# Calculated Debye temperature, shear modulus and mean nearest-neighbour distance of crystals of space group Pm

We report the Debye temperature, shear modulus and mean nearest-neighbour distance of 15 crystals of space group Pm, calculated at the SevenNet-l3i5 level with SevenNet.

```
crystal	elastic Debye temperature (K)	shear modulus (GPa)	mean nearest-neighbour distance (Å)
Hf2NiPt5Si8	176	18	2.46
PdPt3Ge4	190	25	2.51
Ga4In2Sb5P	199	18	2.61
Ni2Cu3AgSn2	225	25	2.59
NiPt4WMoSi5	273	47	2.43
CoPd2PtSi4	308	41	2.37
LaLu2YO6	317	41	2.24
Hf4W2C3N3	322	65	2.18
MgZn5Cd2O8	343	32	2.02
Zn6WMoN8	356	39	1.95
TiNi2IrSi4	368	50	2.42
Mg3Zn3W2N8	379	42	1.96
Hf4Cr2C3N3	384	73	2.10
Ti7NiSi8	543	70	2.46
MnCoNi2B4	601	91	1.95
```

In broad terms, the Debye temperature tends to be lower where the mean nearest-neighbour distance is larger. Comparing Ti7NiSi8 with Hf4W2C3N3 illustrates a departure from the trend. With a mean nearest-neighbour distance of 2.46 Å against 2.18 Å, Ti7NiSi8 might be expected to follow the pattern, yet its Debye temperature of 543 K is higher than the 322 K found for Hf4W2C3N3.